# Table of sheets that contain selenium with band gap and mean nearest-neighbour distance

Below are 15 sheets that contain selenium. Their band gap and mean nearest-neighbour distance were calculated with PBE+D3(BJ). The program was GPAW.

| crystal | form | band gap (eV) | mean nearest-neighbour distance (Å) |
|---|---|---|---|
| Pt2TeSe2S | 2 layers | 0.0 | 2.5324 |
| TiSeS | turned 180°, Se over Se | 0.0 | 2.4534 |
| NbTeSe | 5 layers | 0.0 | 2.6546 |
| TaSe2 | 3 layers | 0.0 | 2.5941 |
| Ta2PdSeS5 | 2 layers | 0.0 | 2.4194 |
| YBiSe2S | 3 layers | 0.0 | 2.7839 |
| Zr2HfTeSe5 | 2 layers | 0.0 | 2.6902 |
| HgSnSe3 | 2 layers | 0.0 | 2.7200 |
| Hf2TeSe2S | single layer | 0.0 | 2.6624 |
| ReMo2SeS5 | 2 layers | 0.0 | 2.4083 |
| TiSe2 | turned 180°, Se over a deeper Se | 0.0 | 2.5454 |
| Zr3TiSe8 | single layer | 0.3 | 2.5581 |
| SiSeS | 2 layers | 0.4 | 2.3748 |
| Bi2Te2Se | turned 180°, Te over Se | 0.5 | 3.0141 |
| WSe2 | 5 layers | 1.0 | 2.5346 |

No crystal in the table has a mean nearest-neighbour distance above that of Bi2Te2Se, which is 3.0141 Å. No crystal has one below that of SiSeS, which is 2.3748 Å. In this table the mean nearest-neighbour distance and the band gap show no clear relation. Zr3TiSe8 (2.5581 Å) and WSe2 (2.5346 Å) are close in mean nearest-neighbour distance. In band gap they are far apart, at 0.3 eV and 1.0 eV.